**Calculated maximum atomic spin moment and density of states near the Fermi level for films with (11-20) faces**

Below are 20 films with (11-20) faces. For each, the table gives maximum atomic spin moment and density of states near the Fermi level, calculated with LDA in SIESTA. The structures were relaxed beforehand with PBEsol, a different method.

| crystal | crystal structure | film | max. spin moment of an atom (μB) | DOS within 0.2 eV of the Fermi level (states/eV per atom) |
|---|---|---|---|---|
| FeCoNi(11-20) | P3m1 | 4.9 Å | 2.962 | 1.32 |
| CoRh(11-20) | WC type | 6.5 Å | 1.901 | 1.71 |
| FePd(11-20) | R-3m | 5.3 Å | 3.113 | 0.87 |
| AlCo(11-20) | WC type | 8.1 Å | 0.950 | 0.88 |
| CoRu3Mo3(11-20) | R3m | 6.7 Å | 0.736 | 1.21 |
| CaMn2Sb2(11-20) | P-3m1 | 8.3 Å | 3.610 | 1.02 |
| CoNi(11-20) | R-3m | 6.1 Å | 1.836 | 1.43 |
| NbVN2(11-20) | P-6m2 | 8.5 Å | 0.781 | 0.52 |
| Na2MnN2(11-20) | P-3m1 | 8.9 Å | 2.438 | 0.34 |
| CoRu(11-20) | R-3m | 6.4 Å | 1.352 | 1.56 |
| NiPt(11-20) | R-3m | 9.4 Å | 0.891 | 1.69 |
| Ti3Al3Cu3Ir(11-20) | – | 8 Å, Ti at the surface | 0.012 | 0.90 |
| CoPtO2(11-20) | R-3m | 4.2 Å | 1.540 | 1.02 |
| CoPt(11-20) | R-3m | 6.7 Å | 1.966 | 1.38 |
| NiPtRu2(11-20) | P3m1 | 4.0 Å | 0.326 | 1.82 |
| CrN(11-20) | P6_3/mmc | 6.6 Å | 0.672 | 0.85 |
| CoAg(11-20) | WC type | 6.7 Å | 1.756 | 1.16 |
| Mn2Co2SiGe(11-20) | P-6m2 | 7.9 Å | 2.521 | 0.95 |
| Al3Co(11-20) | R-3m | 8.4 Å | 0.813 | 0.76 |
| Fe2Pd3Te5(11-20) | – | 10 Å, Fe at the surface | 1.893 | 0.82 |

Of all the crystals here, CaMn2Sb2(11-20) has the largest maximum atomic spin moment. Its value is 3.610 μB. The smallest maximum atomic spin moment is that of Ti3Al3Cu3Ir(11-20), 0.012 μB. In this table, maximum atomic spin moment and density of states near the Fermi level show no clear relation.